For 15 crystals of space group R-3m, the minimum direct gaps were calculated with PBEsol using GPAW, and the results are collected in the table below. Structural relaxation was carried out separately, using PBE, before the properties were calculated. The mean atomic mass in the table is not a calculated result but follows directly from the chemical formula.

| crystal | mean atomic mass (u) | minimum direct gap (eV) |
|---|---|---|
| HfSiO4 | 45.10 | 5.0 |
| NaBiF4 | 51.33 | 4.3 |
| CsKBr2 | 82.95 | 4.1 |
| SiGeO4 | 27.45 | 3.9 |
| LaAuO2 | 91.97 | 2.6 |
| AlCuO2 | 30.63 | 2.6 |
| PbSb2O6 | 60.75 | 2.1 |
| KBiO2 | 70.02 | 1.6 |
| LuTlTe2 | 158.64 | 1.4 |
| LiBiO2 | 61.98 | 1.3 |
| Li3InO2 | 27.94 | 1.3 |
| LiSbO2 | 40.17 | 1.1 |
| Li2TaCo3O8 | 35.69 | 0.8 |
| Ca2TeO | 55.94 | 0.5 |
| Cs4TiSnI12 | 123.39 | 0.5 |

The 4 crystals that contain lithium have a mean minimum direct gap of 1.1 eV, compared with 2.6 eV for the rest. There is no obvious connection between the minimum direct gap and the mean atomic mass of these crystals.